The table below lists the formation energy, density and volume per atom of 18 crystals of space group P4/mmm, calculated with r2SCAN in the unnamed code. The mean atomic mass needed no calculation beyond the formula.

| crystal | formation energy (eV/atom) | density (g/cm³) | mean atomic mass (u) | volume per atom (Å³) |
|---|---|---|---|---|
| SrCaGe2O6 | -2.4286 | 5.727 | 36.9 | 10.698 |
| Al5Co4Ru | -0.5738 | 6.691 | 47.2 | 11.706 |
| BaLaCu2O6 | -1.9006 | 7.051 | 49.9 | 11.759 |
| Mn4Co3Pd | -0.2250 | 8.421 | 62.9 | 12.397 |
| LiNb2BiO6 | -2.1740 | 6.433 | 49.8 | 12.849 |
| NaLaSn2O6 | -2.3181 | 6.240 | 49.5 | 13.181 |
| KScZr2O6 | -3.1241 | 4.462 | 36.2 | 13.490 |
| Ni2AuSn | -0.0420 | 12.439 | 108.3 | 14.452 |
| TaNbAl6 | -0.4295 | 5.761 | 54.5 | 15.700 |
| Ta4WMo5 | -0.1790 | 13.997 | 138.7 | 16.459 |
| Ga2Ru | -0.3493 | 7.962 | 80.2 | 16.720 |
| Zn3InSe3S | -0.5556 | 6.127 | 72.5 | 19.645 |
| GaAuTeSe | -0.1682 | 8.754 | 118.3 | 22.443 |
| GeSnPb2Se4 | -0.4279 | 6.988 | 115.2 | 27.374 |
| Sn2Pb2TeSe2S | -0.4742 | 6.923 | 121.2 | 29.066 |
| Cs2InPBr6 | -1.2279 | 4.358 | 89.1 | 33.951 |
| BaSrSbCl | -1.8558 | 4.267 | 95.5 | 37.179 |
| Cs2AuSbI6 | -0.9891 | 5.145 | 134.6 | 43.440 |

Ni2AuSn came out with the highest formation energy, -0.0420 eV/atom, while KScZr2O6 had the lowest formation energy, -3.1241 eV/atom. On the whole, the density tended to be higher where the formation energy was higher. The trend did not hold for TaNbAl6 and BaLaCu2O6: TaNbAl6 had the higher formation energy (-0.4295 eV/atom, against -1.9006 eV/atom for BaLaCu2O6), but its density, 5.761 g/cm³, was lower than that of BaLaCu2O6, 7.051 g/cm³.